# Calculated maximum atomic spin moment and gap between filled and empty levels of point defects in crystals that contain oxygen

Below are 8 point defects in crystals that contain oxygen with their maximum atomic spin moment and gap between filled and empty levels. Every value comes from a PBE calculation in Quantum ESPRESSO.

| crystal | crystal structure | defect | max. spin moment of an atom (μB) | gap between filled and empty levels (eV) |
|---|---|---|---|---|
| Sn3PbO8 | Cmmm | Sn vacancy (site 2 of 2), cell of 23 atoms | 0.65 | 0.00 |
| Li2TaSbO6 | R-3 | Li vacancy, cell of 39 atoms | 0.12 | 0.00 |
| ZnSnO3 | R-3 | 12.5% Cu | 0.63 | 0.00 |
| Al2SnPbO6 | R3 | 8.33% P | 0.34 | 0.14 |
| Mg2Zn3O5 | R3m | 6.67% N | 0.52 | 0.28 |
| Zr3GeO8 | I-42m | 8.33% V | 0.74 | 0.28 |
| LaLuO3 | P3m1 | Hf-doped, cell of 30 atoms | 0.05 | 0.48 |
| Al2O3 | Pnnm | 8.33% P | 0.35 | 0.71 |

Averaged over the 3 crystals that contain tin, the gap between filled and empty levels is 0.05 eV. For the remaining crystals it is 0.35 eV. No clear connection between the gap between filled and empty levels and the maximum atomic spin moment appears among these crystals.